Calculated formation energy, basal-plane Drude plasma energy, elastic constant C13 and elastic constant C11 for crystals of space group P-3m1 that contain nitrogen

Listed here are 7 crystals of space group P-3m1 that contain nitrogen together with their formation energy, basal-plane Drude plasma energy, elastic constant C13 and elastic constant C11. The values come from PBEsol calculations run in VASP 6.6.1.

| crystal | formation energy (eV/atom) | basal-plane Drude plasma energy (eV) | C13 (GPa) | C11 (GPa) |
|---|---|---|---|---|
| Hf2TiN3 | −1.953 | 7.4 | 194.4 | 511.09 |
| ZrTaN2 | −1.327 | 5.9 | 160.7 | 517.40 |
| Hf2TaC2N | −1.288 | 6.4 | 180.9 | 552.76 |
| ZrSi2N3 | −0.772 | 7.2 | 89.8 | 519.09 |
| Ti2TaC2N | −1.210 | 6.4 | 170.6 | 579.98 |
| HfNb2CN2 | −1.304 | 7.4 | 219.6 | 523.04 |
| HfTi2N3 | −1.939 | 6.8 | 190.6 | 516.79 |

Among these crystals, ZrSi2N3 has the highest formation energy (−0.772 eV/atom) and Hf2TiN3 the lowest (−1.953 eV/atom). As a rule, the formation energy is higher where the elastic constant C11 is higher, though the trend is not strict. One exception is Hf2TaC2N. Its elastic constant C11 of 552.76 GPa is higher than the 519.09 GPa of ZrSi2N3, but its formation energy, −1.288 eV/atom, is lower than that of ZrSi2N3, −0.772 eV/atom.